Listed are 6 crystals of two elements together with their mean nearest-neighbour distance, Fermi velocity and formation energy. The values were calculated in VASP with PBEsol. The mean atomic mass is included for reference. It is derived from the composition, not calculated.

| crystal | structure | mean nearest-neighbour distance (Å) | mean atomic mass (u) | mean Fermi velocity (×10⁵ m/s) | formation energy (eV/atom) |
|---|---|---|---|---|---|
| LaAu | Cmcm | 3.1041 | 167.94 | 4.41 | -0.79 |
| AgSn | CsCl type | 3.0228 | 113.29 | 12.12 | 0.07 |
| Ag3Bi | Pmm2 | 2.9155 | 133.15 | 10.03 | 0.10 |
| Pt2Si | I4/mmm | 2.4632 | 139.41 | 10.55 | -0.75 |
| MnNi3 | P4/mmm | 2.4214 | 57.75 | 1.90 | 0.04 |
| NiRu2 | fluorite | 2.3939 | 86.94 | 3.52 | 0.83 |

Of all entries, the mean nearest-neighbour distance is largest for LaAu and smallest for NiRu2, the values being 3.1041 Å and 2.3939 Å respectively. Crystals with a larger mean nearest-neighbour distance tend, on the whole, to have a higher mean atomic mass as well. One departure from this pattern concerns AgSn and Pt2Si. The mean nearest-neighbour distance of AgSn is larger (3.0228 Å against 2.4632 Å), while its mean atomic mass is lower (113.29 u against 139.41 u).